I run HSEsol calculations in the unnamed plane-wave code for 9 crystals of two elements, and the table shows the resulting minimum direct gaps. Before these calculations, LDA serves to relax the crystal structures. Unlike the other columns, the mean atomic mass follows directly from the formula.

| crystal | structure | mean atomic mass (u) | minimum direct gap (eV) |
|---|---|---|---|
| SnS2 | Fd-3m | 61 | 2.028 |
| SiO2 | rutile | 20 | 7.908 |
| CO2 | P6_422 | 15 | 8.717 |
| Y2O3 | R-3c | 45 | 6.176 |
| CO2 | P6_222 | 15 | 8.717 |
| Al2O3 | R-3c | 20 | 8.293 |
| CO2 | P4_12_12 | 15 | 9.090 |
| Ga2O3 | R-3c | 37 | 5.084 |
| SnO2 | rutile | 50 | 2.964 |

The minimum direct gap ranges from 2.028 eV for SnS2 up to 9.090 eV for CO2 (P4_12_12). On the whole, the mean atomic mass falls as the minimum direct gap rises: where the minimum direct gap is larger, the mean atomic mass tends to be lower. Y2O3 and Ga2O3 go against this: Y2O3 has the larger minimum direct gap (6.176 eV against 5.084 eV), yet its mean atomic mass is higher, 45 u against 37 u. The crystals that contain carbon (3 of them) have a mean minimum direct gap of 8.841 eV, the others one of 5.409 eV.